Calculated volume per atom and density of crystals of space group Fm-3m that contain fluorine

The 10 crystals of space group Fm-3m that contain fluorine in the table below were treated with LDA in VASP, and their calculated volume per atom and density are listed. It should be borne in mind that the mean atomic mass is determined by the formula and not by the calculations.

```
crystal	volume per atom (Å³)	mean atomic mass (u)	density (g/cm³)
Cs2NaAlF6	14.704	42.98	4.9
HfCoF6	15.268	43.93	4.8
ZrCoF6	15.499	33.02	3.5
Cs2NaScF6	15.832	44.78	4.7
Cs2NaYF6	16.941	49.17	4.8
Cs2NaBiF6	17.780	61.18	5.7
CsInF3	19.143	60.94	5.3
Cs2InTlF6	19.596	69.90	5.9
Cs2TlBiF6	21.693	79.32	6.1
Cs2RbBiF6	21.852	67.43	5.1
```

- Broadly speaking, the mean atomic mass follows the volume per atom: where one is larger, the other is usually higher.
- ZrCoF6 and Cs2NaAlF6 depart from this pattern: with 15.499 Å³ against 14.704 Å³, ZrCoF6 has the larger volume per atom, yet its mean atomic mass of 33.02 u is lower than the 42.98 u found for Cs2NaAlF6.
- The largest volume per atom in the table is that of Cs2RbBiF6 (21.852 Å³), and the smallest is that of Cs2NaAlF6 (14.704 Å³).
- The 3 crystals that contain bismuth have a mean volume per atom of 20.442 Å³, compared with 16.712 Å³ for the remainder.